For 11 crystals that contain iridium, I calculated the mean nearest-neighbour distance and density with PET-MAD-S 1.6 in UPET, and the results are in the table below.

| crystal | structure | mean nearest-neighbour distance (Å) | density (g/cm³) |
|---|---|---|---|
| IrS2 | Pa-3 | 2.359 | 9.08 |
| IrSb3 | Im-3 | 2.635 | 9.15 |
| IrTe2 | C2/m | 2.643 | 10.15 |
| AlIrMo6 | P-4m2 | 2.533 | 10.82 |
| Ir3Ge7 | Im-3m | 2.541 | 10.88 |
| AlIr | R-3m | 2.582 | 12.82 |
| IrRu5 | P-6m2 | 2.643 | 14.14 |
| Ga3Ir4Si | Im-3m | 2.607 | 15.31 |
| ScIr3 | Cu3Au type | 2.775 | 17.07 |
| VIr3 | I4/mmm | 2.698 | 18.71 |
| IrRe3 | I4/mmm | 2.734 | 21.48 |

- The largest mean nearest-neighbour distance belongs to ScIr3 (2.775 Å), while IrS2 has the smallest (2.359 Å).
- Broadly speaking, a crystal with a larger mean nearest-neighbour distance also has a higher density, but the pattern is not strict.
- IrSb3 and Ir3Ge7 go the other way. The mean nearest-neighbour distance is 2.635 Å for IrSb3 and 2.541 Å for Ir3Ge7, so larger for IrSb3, but the density of IrSb3 is lower, 9.15 g/cm³ against 10.88 g/cm³.
- IrSb3 and IrRu5 have nearly the same mean nearest-neighbour distance (2.635 Å and 2.643 Å), but clearly different values of the density: 9.15 g/cm³ against 14.14 g/cm³.